Calculated density of states near the Fermi level and Fermi velocity for crystals of two elements

We have now calculated the density of states near the Fermi level and Fermi velocity for 12 crystals of two elements, using RPBE in Quantum ESPRESSO, and the results are collected in the table. All geometries come from an earlier relaxation with PBEsol. Unlike the other columns, the mean atomic mass comes straight from the formula rather than from the calculations.

```
crystal            DOS within 0.2 eV of the Fermi level (states/eV per atom)  mean atomic mass (u)  mean Fermi velocity (×10⁵ m/s)
Ta2Ag (CdI2 type)                                                      0.732                   157                           4.860
PtBi (NiAs type)                                                       0.461                   202                           9.018
TiH2 (fluorite)                                                        0.566                    17                           1.929
AgW2 (CdI2 type)                                                       0.700                   159                           4.435
LaC2 (I4/mmm)                                                          0.344                    54                           7.029
LaO (rock salt)                                                        0.486                    77                           7.205
SiGe (NiAs type)                                                       0.363                    50                          11.204
Fe3Si (Fm-3m)                                                          0.677                    49                           2.899
Lu2Y (R-3m)                                                            1.480                   146                           2.655
Fe3Pb (Fm-3m)                                                          0.878                    94                           3.230
TiN (rock salt)                                                        0.408                    31                           7.236
YSn3 (Fm-3m)                                                           0.704                   111                           6.155
```

- The Fermi velocity ranges from 1.929 ×10⁵ m/s for TiH2 up to 11.204 ×10⁵ m/s for SiGe.
- On the whole, the density of states near the Fermi level goes down as the Fermi velocity goes up, although some crystals may not fit the trend.
- Compare Ta2Ag with TiH2. The Fermi velocity is higher for Ta2Ag (4.860 ×10⁵ m/s against 1.929 ×10⁵ m/s), but the density of states near the Fermi level of Ta2Ag is higher (0.732 states/eV per atom against 0.566 states/eV per atom).